## Crystals of space group P2_1/c: lattice parameter b and volume per atom

Calculated values of lattice parameter b and volume per atom are reported here for 13 crystals of space group P2_1/c. All calculations used WC as implemented in SIESTA 5.4.2.

```json
[
  {"crystal": "HfO2", "b (Å)": 5.172, "volume per atom (Å³)": 11.377},
  {"crystal": "HfTiO4", "b (Å)": 4.722, "volume per atom (Å³)": 11.351},
  {"crystal": "CdNiSb4", "b (Å)": 6.546, "volume per atom (Å³)": 23.737},
  {"crystal": "Ni2SiGe", "b (Å)": 5.696, "volume per atom (Å³)": 12.628},
  {"crystal": "Pt2SiGe", "b (Å)": 6.049, "volume per atom (Å³)": 15.816},
  {"crystal": "Na2ZnS2", "b (Å)": 7.071, "volume per atom (Å³)": 21.083},
  {"crystal": "Co2SiGe", "b (Å)": 5.947, "volume per atom (Å³)": 12.192},
  {"crystal": "FeAsS", "b (Å)": 5.626, "volume per atom (Å³)": 14.171},
  {"crystal": "HfSe2", "b (Å)": 6.684, "volume per atom (Å³)": 22.568},
  {"crystal": "ZrO2", "b (Å)": 5.229, "volume per atom (Å³)": 11.703},
  {"crystal": "NaCO2", "b (Å)": 5.267, "volume per atom (Å³)": 11.882},
  {"crystal": "CdCoSb4", "b (Å)": 6.529, "volume per atom (Å³)": 23.425},
  {"crystal": "Sr2ZnWO6", "b (Å)": 5.603, "volume per atom (Å³)": 12.487}
]
```

Na2ZnS2 has the largest lattice parameter b, at 7.071 Å. HfTiO4 has the smallest, at 4.722 Å. The data show a tendency for volume per atom to increase with lattice parameter b: entries with a larger lattice parameter b mostly have a larger volume per atom. The tendency does not hold for Na2ZnS2 compared with CdNiSb4. With lattice parameter b values of 7.071 Å and 6.546 Å, their volumes per atom are 21.083 Å³ and 23.737 Å³, so the volume per atom of Na2ZnS2 is smaller. Likewise, Co2SiGe has a larger lattice parameter b than FeAsS (5.947 Å against 5.626 Å) and yet a volume per atom that is smaller (12.192 Å³ against 14.171 Å³). Separating the 5 crystals that contain oxygen from the others gives mean lattice parameters b of 5.199 Å and 6.269 Å, respectively.